**Crystals of space group P4/mbm that contain oxygen, band gaps**

We calculated band gaps for 6 crystals of space group P4/mbm that contain oxygen with r2SCAN, running GPAW. The values follow. Unlike the other columns, mean atomic mass is taken from the formula, not calculated.

```
crystal,band gap (eV),mean atomic mass (u)
Sr2TiSnO6,2.414,43.8
CrTeO6,0.000,34.4
AgNbO3,1.310,49.8
Sr2ZrSnO6,3.663,48.1
MoTeO6,0.548,39.9
Sr2HfSnO6,3.700,56.8
```

- Of all entries, Sr2HfSnO6 has the largest band gap (3.700 eV) and CrTeO6 the smallest (0.000 eV).
- Crystals with a higher mean atomic mass mostly have a larger band gap as well.
- The tendency fails for AgNbO3 and Sr2TiSnO6: mean atomic mass 49.8 u against 43.8 u, band gap 1.310 eV against 2.414 eV. The crystal with the higher mean atomic mass, AgNbO3, has the smaller band gap.